Crystals that contain tantalum compared by density, minimum direct gap and mean nearest-neighbour distance

This table gives calculated density, minimum direct gap and mean nearest-neighbour distance of 14 crystals that contain tantalum. The calculations were done with r2SCAN+D3(BJ) in the unnamed plane-wave code. Mean atomic masses are taken from the formulas, not from the calculations.

| crystal | density (g/cm³) | minimum direct gap (eV) | mean nearest-neighbour distance (Å) | mean atomic mass (u) |
|---|---|---|---|---|
| Y2TaN3O (Immm) | 7.4 | 0.56 | 2.057 | 59.54 |
| Ta2S5 (C2/c) | 5.9 | 0.69 | 2.310 | 74.60 |
| TaBiC2 (P6_3mc) | 9.0 | 1.67 | 2.116 | 103.49 |
| TaVO5 (Pmn2_1) | 5.8 | 2.21 | 1.776 | 44.56 |
| Li4TaNb2BiO12 (R3) | 6.2 | 2.63 | 1.941 | 39.77 |
| TaAgO3 (cubic perovskite) | 9.1 | 2.68 | 2.138 | 67.36 |
| Ta3SbO10 (Pmm2) | 7.2 | 2.75 | 1.924 | 58.90 |
| RbTaO3 (cubic perovskite) | 8.0 | 3.01 | 2.178 | 62.88 |
| ScZrTaO6 (P4_2nm) | 6.3 | 3.95 | 2.011 | 45.90 |
| Sr3LiTaO6 (R-3c) | 5.9 | 4.36 | 2.147 | 49.70 |
| LiTaO3 (R3c) | 7.5 | 4.42 | 1.931 | 47.18 |
| ScTaO4 (C2/c) | 7.4 | 4.43 | 1.935 | 48.32 |
| ScTaO4 (P2/c) | 6.9 | 4.70 | 1.949 | 48.32 |
| YTaO4 (P2/c) | 7.6 | 5.00 | 1.971 | 55.64 |

Mean atomic mass and mean nearest-neighbour distance mostly change together, with higher mean atomic masses going along with larger mean nearest-neighbour distances. Compare Ta3SbO10 and ScZrTaO6. With 58.90 u, the mean atomic mass of Ta3SbO10 is higher than the 45.90 u of ScZrTaO6, yet its mean nearest-neighbour distance, 1.924 Å, is smaller than 2.011 Å. The mean nearest-neighbour distance ranges from 1.776 Å for TaVO5 to 2.310 Å for Ta2S5.